Density and volume per atom of elemental crystals

Here are 8 elemental crystals with their density and volume per atom. The values come from PBEsol calculations run in the unnamed plane-wave code.

| crystal | structure | density (g/cm³) | volume per atom (Å³) |
|---|---|---|---|
| Si | Fmmm | 3.3 | 14.22 |
| Mg | R-3m | 1.8 | 22.58 |
| Cr | P6_3/mmc | 7.5 | 11.47 |
| Rh | P6/mmm | 12.3 | 13.89 |
| Rb | P6_3/mmc | 1.7 | 83.62 |
| V | P6_3/mmc | 6.3 | 13.41 |
| Ti | Fmmm | 4.4 | 17.89 |
| Co | Pm-3m | 8.1 | 12.10 |

On the whole, volume per atom goes down as density goes up: where the density is higher, the volume per atom tends to be smaller. Compare Rh and Cr: Rh has a density of 12.3 g/cm³ and Cr one of 7.5 g/cm³, so Rh has the higher density. Its volume per atom is larger, though: 13.89 Å³ for Rh, 11.47 Å³ for Cr. Rh has the larger volume per atom, yet it is the denser of the two. The reason is its heavier atoms: a mean atomic mass of 102.9 u against 52.0 u for Cr. Density is mean atomic mass over volume per atom, so the heavier atoms more than make up for the extra room.